For 18 films with (100) faces, the minimum direct gap, electron affinity and ionisation energy were calculated with HSE03, using VASP 6.6.1, and are collected in the table below. The crystal structures were relaxed beforehand with PBE.

```
crystal           crystal structure                    film  minimum direct gap (eV)  electron affinity (eV)  ionisation energy (eV)
SrSnN2(100)                  P4/nmm                   8.0 Å                     0.97                     3.3                   4.207
Sc2Al3GaN6(100)                C2/m                  13.6 Å                     1.53                     2.7                   4.246
Pb3TeSe2(100)                  Immm                   6.4 Å                     1.57                     3.2                   4.777
SiGe(100)                      Pmma         9.9 Å, H-capped                     1.60                     3.3                   4.838
In3Sb2As(100)                  Imm2                   9.2 Å                     1.16                     3.8                   4.956
Sc2GeTe2Se2(100)               Imm2                   5.7 Å                     1.65                     3.8                   4.957
Sc2GeTe4(100)                 I-4m2                   5.9 Å                     1.62                     3.9                   5.209
NaBiS2(100)                    Fdd2                   8.1 Å                     2.44                     3.0                   5.257
In3AsP2(100)                  I-4m2                   6.4 Å                     1.49                     4.3                   5.363
Ga2SbP(100)                  Pmn2_1                   8.3 Å                     2.04                     3.7                   5.391
CdBiS2Br(100)                  C2/m                  13.2 Å                     1.44                     4.2                   5.519
ZrO2(100)                  P4_2/nmc                   5.4 Å                     3.86                     1.9                   5.748
Zr3Hf2O10(100)                    –  9 Å, Hf at the surface                     4.42                     1.7                   5.916
Li3AgBrCl3(100)                I4mm                   7.8 Å                     4.64                     2.8                   6.807
ZrTiO4(100)                   I-4m2                   7.8 Å                     4.49                     3.5                   7.678
HfTiO4(100)                   I-4m2                   7.8 Å                     4.55                     3.5                   7.758
TiO2(100)                      C2/m                  11.7 Å                     4.29                     4.3                   8.394
SiGeO4(100)                    Cmmm                  12.3 Å                     3.99                     5.2                   9.189
```

On the whole, the minimum direct gap and the ionisation energy rise together: where the minimum direct gap is larger, the ionisation energy is mostly higher too. Not every pair follows the tendency. Sc2GeTe2Se2(100) has the larger minimum direct gap (1.65 eV, compared with 1.44 eV for CdBiS2Br(100)), yet its ionisation energy is lower (4.957 eV, compared with 5.519 eV).

Likewise, the tendency does not hold for Li3AgBrCl3(100) and SiGeO4(100). Li3AgBrCl3(100) has the larger minimum direct gap of the two (4.64 eV, while SiGeO4(100) has 3.99 eV), and yet its ionisation energy (6.807 eV) is lower than that of SiGeO4(100) (9.189 eV). Averaged over the 3 crystals that contain titanium, the ionisation energy comes to 7.943 eV, compared with 5.492 eV for the rest.